For 13 point defects in crystals that contain magnesium, the gap between filled and empty levels and maximum atomic spin moment were computed with mBJ in VASP 6.6.1, and the results appear in the table. The atomic positions and cells came from an earlier relaxation with r2SCAN.

```
crystal    crystal structure                             defect  gap between filled and empty levels (eV)  max. spin moment of an atom (μB)
Mg8SiGe3               Pm-3m  Ge interstitial, cell of 25 atoms                                      0.00                             0.000
KMgF3       cubic perovskite        F vacancy, cell of 39 atoms                                      6.33                             0.033
Mg2SiGeO6                 R3         In-doped, cell of 40 atoms                                      0.00                             0.120
MgZnO2                  R-3m       Zn vacancy, cell of 27 atoms                                      0.00                             0.237
Mg2TeSe               Pmn2_1         Sb-doped, cell of 32 atoms                                      0.86                             0.285
CaMgC2O6                 R-3         Ga-doped, cell of 40 atoms                                      0.00                             0.301
Mg2OsH6                Fm-3m         Sc-doped, cell of 72 atoms                                      0.00                             0.333
Mg3ZnO4                 P3m1         Au-doped, cell of 32 atoms                                      0.00                             0.346
Mg2Sn3O8              P6_3mc         Au-doped, cell of 26 atoms                                      0.00                             0.602
Mg2TiGeO6                 R3  Cu interstitial, cell of 41 atoms                                      0.13                             0.612
Mg2TiSiO6                 R3       Ti vacancy, cell of 39 atoms                                      0.00                             0.731
KNaMg2F6              P4/mmm                            8.33% O                                      0.00                             0.861
MgCr2O4               spinel                           12.5% Mn                                      1.88                             3.590
```

In this table, the gap between filled and empty levels and the maximum atomic spin moment showed no clear relation to each other. The maximum atomic spin moment ranged from 0.000 μB for the Ge interstitial in Mg8SiGe3 to 3.590 μB for MgCr2O4 with 12.5% Mn.